Films with (11-20) faces that contain oxygen: calculated minimum direct gap and mean nearest-neighbour distance

The table below lists the minimum direct gap and mean nearest-neighbour distance of 14 films with (11-20) faces that contain oxygen, calculated with r2SCAN+D3(BJ)-ATM in the unnamed plane-wave code.

| crystal | crystal structure | film | minimum direct gap (eV) | mean nearest-neighbour distance (Å) |
|---|---|---|---|---|
| MgZn2O3(11-20) | P3m1 | 6.5 Å | 2.276 | 1.8964 |
| KCaCO3F(11-20) | P-6m2 | 5.2 Å | 4.708 | 1.7686 |
| Y2O3(11-20) | P-3m1 | 5.5 Å | 2.760 | 2.1803 |
| KSrCO3F(11-20) | P-6m2 | 7.8 Å | 4.229 | 1.8210 |
| Sc6TeO12(11-20) | R-3 | 9.2 Å | 3.803 | 1.9616 |
| AlGaCu2O4(11-20) | P-3m1 | 4.4 Å | 1.140 | 1.8118 |
| RbBrO3(11-20) | R3m | 6.1 Å | 4.937 | 1.9027 |
| KBrO3(11-20) | R3m | 14.8 Å | 4.381 | 1.8883 |
| CuScO2(11-20) | R-3m | 8.0 Å | 2.493 | 1.8722 |
| LiTaO3(11-20) | R3c | 5.2 Å | 4.452 | 1.8588 |
| MgSnO3(11-20) | R-3 | 10.7 Å | 1.978 | 2.0058 |
| LaYO3(11-20) | P-3m1 | 7.5 Å | 3.258 | 2.2245 |
| MgZnO2(11-20) | R-3m | 4.5 Å | 0.583 | 2.0434 |
| SrTa2O6(11-20) | P-31m | 10.6 Å | 4.725 | 1.9730 |

There is no evident trend linking minimum direct gap to mean nearest-neighbour distance in the data below. At the top of the mean nearest-neighbour distance range sits LaYO3(11-20) with 2.2245 Å. At the bottom is KCaCO3F(11-20) with 1.7686 Å.